Calculations with PBE in GPAW 26.7.0 gave the density of states near the Fermi level and work function of 9 sheets that contain tellurium, which are collected in the table. Structural relaxation had been carried out earlier with PBE+D3(BJ), not with the method of these calculations.

\begin{tabular}{lrrr}
\hline
crystal & form & DOS within 0.2 eV of the Fermi level (states/eV per atom) & work function (eV) \\
\hline
WTe2 & single layer & 0.172 & 4.36 \\
WMoTe4 & 2 layers & 0.234 & 4.41 \\
ZrTe2 & parallel, Te over Te & 0.316 & 4.78 \\
Zr2HfSnTe8 & 2 layers & 0.324 & 4.96 \\
TiSbTe2Se2 & single layer & 0.350 & 5.12 \\
In2Te3 & single layer & 0.397 & 5.31 \\
PtTe & 3 layers & 0.480 & 4.49 \\
ZrHfNbTe6 & single layer & 0.526 & 4.63 \\
FeTe & 2 layers & 0.641 & 4.22 \\
\hline
\end{tabular}

A plot of the work function against the density of states near the Fermi level for these crystals would show no clear trend.